**Results for films with (111) faces: net spin moment per atom, density of states near the Fermi level and work function**

Collected below are the net spin moment per atom, density of states near the Fermi level and work function of 9 films with (111) faces, obtained from revPBE calculations carried out with SIESTA 5.4.2. Relaxation of the crystal structures had been carried out with PBEsol before the present calculations.

| crystal | crystal structure | film | net moment per atom (μB) | DOS within 0.2 eV of the Fermi level (states/eV per atom) | work function (eV) |
|---|---|---|---|---|---|
| VNi2Si3(111) | – | 12 Å, V at the surface | 0.249 | 0.58 | 3.2 |
| K2MoCl6(111) | Fm-3m | 5.6 Å | 0.222 | 0.66 | 5.0 |
| Fe2Ni3Pt3(111) | – | 8 Å, Pt at the surface | 1.088 | 0.72 | 5.1 |
| Co(111) | fcc | 4.0 Å | 1.679 | 0.74 | 4.6 |
| FePd3(111) | Cu3Au type | 8.8 Å | 1.055 | 0.77 | 4.7 |
| FeNi3(111) | – | 8 Å, Ni at the surface | 1.216 | 0.78 | 4.6 |
| Fe3Ni(111) | Cu3Au type | 6.1 Å | 2.156 | 1.07 | 4.6 |
| Mn6Fe9Pt5(111) | – | 11 Å, Mn at the surface | 2.425 | 1.08 | 4.4 |
| Fe9Pt5Ru6(111) | – | 11 Å, Ru at the surface | 1.155 | 1.32 | 5.0 |

At the upper end of the density of states near the Fermi level values stands Fe9Pt5Ru6(111) with 1.32 states/eV per atom. The lower end is held by VNi2Si3(111), with 0.58 states/eV per atom. Broadly speaking, density of states near the Fermi level and net spin moment per atom move together: the crystals whose density of states near the Fermi level is higher mostly show a larger net spin moment per atom. Counter to this trend, the density of states near the Fermi level of Fe9Pt5Ru6(111) (1.32 states/eV per atom) is higher than that of Co(111) (0.74 states/eV per atom), and yet the net spin moment per atom of Fe9Pt5Ru6(111) (1.155 μB) is smaller than that of Co(111) (1.679 μB). Taken together, the 6 crystals that contain iron reach a mean density of states near the Fermi level of 0.96 states/eV per atom. For the remaining crystals the mean is 0.66 states/eV per atom.